Calculations with PBEsol in the unnamed code supply the transverse speed of sound, volume per atom and minimum optical phonon frequency of 18 crystals that contain oxygen, which the following table sets side by side.

| crystal | transverse speed of sound (km/s) | volume per atom (Å³) | min. optical phonon at Γ (cm⁻¹) |
|---|---|---|---|
| Ge3Se4O2 (P1) | 1.97 | 22.51 | 43 |
| SnO2 (I-42d) | 1.23 | 22.08 | 110 |
| Ba2Cu2O3 (C2/m) | 1.86 | 20.49 | 52 |
| ThSeO (P4/nmm) | 2.62 | 18.60 | 91 |
| Na2PbO2 (P2_12_12_1) | 1.91 | 16.68 | 38 |
| KNa2AsO4 (I-42m) | 2.57 | 14.99 | 107 |
| InCu7O4 (C2/m) | 1.07 | 13.87 | 33 |
| MgVO3 (Cmcm) | 3.42 | 13.86 | 90 |
| SrMgO2 (P4/mmm) | 4.12 | 13.79 | -228 |
| Sr2ScNbO6 (Fm-3m) | 4.32 | 13.08 | -158 |
| Hf3WO8 (Immm) | 2.94 | 12.17 | 33 |
| TiBiO3 (cubic perovskite) | 2.37 | 12.05 | -78 |
| ScHfTaO6 (P4_2nm) | 3.60 | 11.99 | 61 |
| ScAlBi2O6 (P4/mmm) | 3.44 | 11.73 | -275 |
| HfGeO4 (Pmn2_1) | 3.75 | 10.94 | 90 |
| TaGaO4 (P2/c) | 3.30 | 10.61 | 113 |
| TeSeO6 (R-3) | 4.39 | 10.60 | 207 |
| LiTaO2 (P6_3/mmc) | 3.43 | 9.41 | 53 |

In these crystals, the minimum optical phonon frequency does not follow the volume per atom in any clear way. Between ScAlBi2O6, at -275 cm⁻¹, and TeSeO6, at 207 cm⁻¹, lie the minimum optical phonon frequencies of all the other crystals. A minus sign in front of a phonon frequency marks it as imaginary. Whenever such a value appears, the structure is not stable in the form given here.